## Outward shift of the neighbours and maximum shift of a host atom of point defects in crystals that contain silicon

Consider the 12 point defects in crystals that contain silicon in the table below, whose outward shift of the neighbours and maximum shift of a host atom have been obtained from GFN1-xTB calculations run in tblite.

```
crystal     crystal structure                                                                                 defect  mean outward shift of neighbours (Å)  max. shift of a host atom (Å)
Si3Ge                     R3m  Si vacancy (next to 4 Si), +1.5% biaxial strain in the (0001) plane, cell of 27 atoms                                -0.623                          2.537
SiGe                    P-3m1                                                    Ge-on-Si antisite, cell of 36 atoms                                 0.045                          0.054
Si4PbC5                   R3m                                             Si vacancy (site 2 of 4), cell of 29 atoms                                -0.805                          2.285
SiGe11                     Cm                                            Ge vacancy (site 3 of 11), cell of 23 atoms                                -0.048                          0.176
Si11Ge2Sn3                R3m                            Sn-on-Ge antisite (next to 1 Si and 3 Sn), cell of 48 atoms                                 0.159                          0.173
ZnCo3Si5                 P3m1                                                    Si-on-Zn antisite, cell of 36 atoms                                -0.034                          0.054
SiSn7                    P3m1                                                           Si vacancy, cell of 31 atoms                                -0.438                          1.610
Si5Ge3                     Pm                                             Ge vacancy (site 5 of 6), cell of 31 atoms                                -0.123                          0.234
Si3Ge2SnC2               P3m1                                      Si-on-Ge antisite (3-fold site), cell of 32 atoms                                -0.007                          0.106
Si2Ge9Sn                 P3m1                                      Ge-on-Si antisite (site 1 of 2), cell of 36 atoms                                 0.024                          0.041
SiGeSn                   P3m1                            Ge-on-Si antisite (next to 3 Ge and 1 Sn), cell of 24 atoms                                 0.033                          0.056
SiGe2                   I-4m2                                                           Si vacancy, cell of 29 atoms                                -0.123                          0.159
```

The maximum shift of a host atom and the outward shift of the neighbours tend to move in opposite directions: where the maximum shift of a host atom is larger, the outward shift of the neighbours is usually smaller. One exception is the Sn-on-Ge antisite in Si11Ge2Sn3 compared with the Si-on-Zn antisite in ZnCo3Si5. Its maximum shift of a host atom of 0.173 Å exceeds the 0.054 Å of the Si-on-Zn antisite in ZnCo3Si5, while its outward shift of the neighbours of 0.159 Å is larger than the -0.034 Å of the Si-on-Zn antisite in ZnCo3Si5. Of all the crystals in the table, the Sn-on-Ge antisite in Si11Ge2Sn3 has the largest outward shift of the neighbours, 0.159 Å, and the Si vacancy in Si4PbC5 the smallest, -0.805 Å.